## Calculated density and volume per atom of crystals of three elements

The table lists the density and volume per atom of 16 crystals of three elements, as calculated with PBE in the unnamed plane-wave code. With PBE, volumes are typically a little larger than measured, and densities correspondingly a little too low.

\begin{tabular}{lrrr}
\hline
crystal & structure & density (g/cm³) & volume per atom (Å³) \\
\hline
Nb2MoN3 & P-6m2 & 8.4 & 10.7 \\
GeBiH3 & I4/mcm & 7.4 & 12.7 \\
ZnMoP & P4/nmm & 7.4 & 14.4 \\
Ga3AsN2 & P-3m1 & 6.7 & 13.0 \\
CdTeSe3 & R3m & 5.5 & 28.7 \\
Ba5HfO2 & P4mm & 5.4 & 34.4 \\
Al3RuN & Pmma & 5.4 & 12.2 \\
Ga3BAs4 & P-43m & 5.2 & 20.9 \\
HfSi3Br4 & Pm-3m & 4.9 & 24.7 \\
Mg3Cd2S5 & I4/mmm & 4.0 & 19.2 \\
LaAl2N3 & P4mm & 3.8 & 17.1 \\
NaSrBr3 & cubic perovskite & 2.7 & 42.4 \\
Sc2GaN2 & P4/mmm & 2.3 & 26.9 \\
Na4AlO & P4/mcc & 1.7 & 21.8 \\
Ca3Si2N & P4/mmm & 1.5 & 35.5 \\
Mg2BeS3 & P6/mmm & 1.4 & 29.7 \\
\hline
\end{tabular}

The table shows a tendency for the volume per atom to be smaller in crystals whose density is higher. An exception is found in CdTeSe3 and LaAl2N3: although the density of CdTeSe3 is higher (5.5 g/cm³ against 3.8 g/cm³), its volume per atom is larger than that of LaAl2N3 (28.7 Å³ against 17.1 Å³). That CdTeSe3 is denser than LaAl2N3 while having the larger volume per atom is explained by its heavier atoms: the mean atomic mass is 95.38 u for CdTeSe3 and 39.15 u for LaAl2N3. A further exception is Ba5HfO2. Its density of 5.4 g/cm³ is higher than the 1.7 g/cm³ of Na4AlO, yet its volume per atom, 34.4 Å³, is larger than that of Na4AlO (21.8 Å³). Density is the mean atomic mass divided by the volume per atom. For Ba5HfO2 the mean atomic mass is 112.14 u and for Na4AlO it is 22.49 u, so the heavier atoms of Ba5HfO2 make it denser even though each atom occupies more room. The volume per atom is largest for NaSrBr3, at 42.4 Å³, and smallest for Nb2MoN3, at 10.7 Å³.